We calculated the mean nearest-neighbour distance and surface energy of 12 films with (11-20) faces that contain antimony with SevenNet-l3i5, using SevenNet 0.13.0. The table collects the results.

| crystal | crystal structure | film | mean nearest-neighbour distance (Å) | surface energy (J/m²) |
|---|---|---|---|---|
| In3Sb2As(11-20) | P3m1 | 9.0 Å | 2.7750 | 0.287 |
| In2SbAs(11-20) | P3m1 | 9.1 Å | 2.7277 | 0.293 |
| GaInSb2(11-20) | P3m1 | 11.1 Å | 2.7173 | 0.306 |
| Ga2InSb2As(11-20) | P3m1 | 4.4 Å | 2.5797 | 0.316 |
| GaInSbN(11-20) | R3m | 5.8 Å | 2.1450 | 0.355 |
| GaSb(11-20) | wurtzite | 8.6 Å | 2.6406 | 0.385 |
| AlGaSbP(11-20) | R3m | 4.2 Å | 2.4003 | 0.411 |
| AlInSbP(11-20) | R3m | 10.8 Å | 2.4912 | 0.540 |
| PbSb2O6(11-20) | P-31m | 10.8 Å | 2.0336 | 0.900 |
| CrSb(11-20) | NiAs type | 8.0 Å | 2.6848 | 1.093 |
| LiSbO3(11-20) | R-3 | 10.4 Å | 1.9877 | 1.160 |
| Zr2Co2SbP(11-20) | R3m | 6.3 Å | 2.4648 | 1.517 |

The mean nearest-neighbour distance ranges from 1.9877 Å for LiSbO3(11-20) up to 2.7750 Å for In3Sb2As(11-20). Crystals with a larger mean nearest-neighbour distance mostly have a lower surface energy.

Compare CrSb(11-20) and GaInSbN(11-20). The mean nearest-neighbour distance of CrSb(11-20) is larger, 2.6848 Å against 2.1450 Å, but its surface energy is higher: 1.093 J/m² against 0.355 J/m². The mean nearest-neighbour distance of AlInSbP(11-20) is 2.4912 Å, that of Zr2Co2SbP(11-20) 2.4648 Å, close to each other. Yet the surface energy is 0.540 J/m² for AlInSbP(11-20) and 1.517 J/m² for Zr2Co2SbP(11-20).